The table lists minimum direct gap, volume per atom and formation energy for 18 crystals that contain tin, calculated at the r2SCAN+D3(BJ) level with VASP.

```
crystal      structure  minimum direct gap (eV)  volume per atom (Å³)  formation energy (eV/atom)
MgCd2SnO4         Amm2                     0.85                14.826                     -1.5648
BaSnF4          P4/nmm                     3.94                16.805                     -3.3848
MgSn5O6             Cm                     1.51                16.977                     -1.6094
MgSn3O4           Pmm2                     2.15                17.092                     -1.6944
SiSnS4            P3m1                     1.66                20.516                     -0.5694
Pt2SnS6           C2/m                     1.66                20.792                     -0.5389
TiSnS4           P-6m2                     0.69                20.970                     -0.8040
HfSnS4            P3m1                     2.14                22.721                     -1.2362
SnS2         CdI2 type                     2.25                22.916                     -0.5811
SiSn3Se4S4       P-3m1                     1.04                23.306                     -0.4461
GeSnSe3S            Pm                     0.57                23.703                     -0.3124
SnSeS             C2/m                     1.42                24.663                     -0.5024
Hf2Sn2Se5S3         Cm                     1.46                24.786                     -1.0816
Sn3Se4S2          P3m1                     1.30                25.154                     -0.4756
Sn5Se7S3          P3m1                     1.29                25.260                     -0.4716
GeSn3Se8          P2/m                     0.57                25.459                     -0.3619
Sn2Se3S           P2/m                     1.19                25.465                     -0.4691
CdSnS2             R3m                     1.02                27.472                     -0.4461
```

The volume per atom ranges from 14.826 Å³ for MgCd2SnO4 to 27.472 Å³ for CdSnS2. Where the formation energy is higher, the volume per atom is usually larger too.

One departure: Pt2SnS6 exceeds Hf2Sn2Se5S3 in formation energy (-0.5389 eV/atom against -1.0816 eV/atom), while its volume per atom of 20.792 Å³ is smaller than the 24.786 Å³ of Hf2Sn2Se5S3. Crystals that contain oxygen (3 in total) average 16.298 Å³ in volume per atom, the others 23.333 Å³.